Below you will find 10 crystals that contain nitrogen. Their formation energy and density were calculated with MS0, and VASP 6.6.1 was the program used. The mean atomic mass in the table is not a calculated result. It follows directly from the chemical formula.

| crystal | formation energy (eV/atom) | density (g/cm³) | mean atomic mass (u) |
|---|---|---|---|
| Hf2N2O (I4/mmm) | -2.37 | 7.82 | 80.2 |
| ZrHfN2O (I4mm) | -2.35 | 6.00 | 62.7 |
| Zr2N2O (I4/mmm) | -2.32 | 4.24 | 45.3 |
| HfTiN2O (I4mm) | -2.22 | 5.75 | 54.1 |
| Si2N2O (Cmc2_1) | -1.73 | 2.80 | 20.0 |
| HfGeN2O (I4mm) | -1.25 | 6.48 | 59.0 |
| TaVN2 (P-6) | -1.10 | 10.30 | 65.0 |
| TaMoN2 (P-6) | -0.67 | 11.43 | 76.2 |
| TaWN2 (P-6) | -0.55 | 14.66 | 98.2 |
| CsZn4AsN2 (P4/mmm) | 0.10 | 5.86 | 62.2 |

Next, compare density and mean atomic mass. In this table, a higher density usually goes along with a higher mean atomic mass. Exceptions do occur, such as HfGeN2O compared with ZrHfN2O. With 6.48 g/cm³ against 6.00 g/cm³, HfGeN2O has the higher density, but its mean atomic mass (59.0 u) is lower than that of ZrHfN2O (62.7 u). Since density is mean atomic mass divided by volume per atom, heavier atoms can be outweighed by a larger volume. That is what happens for ZrHfN2O: its volume per atom is 17.4 Å³, against 15.1 Å³ for HfGeN2O, so it ends up less dense despite its heavier atoms. Looking down the column, TaWN2 has the highest density in the table (14.66 g/cm³), while Si2N2O has the lowest (2.80 g/cm³).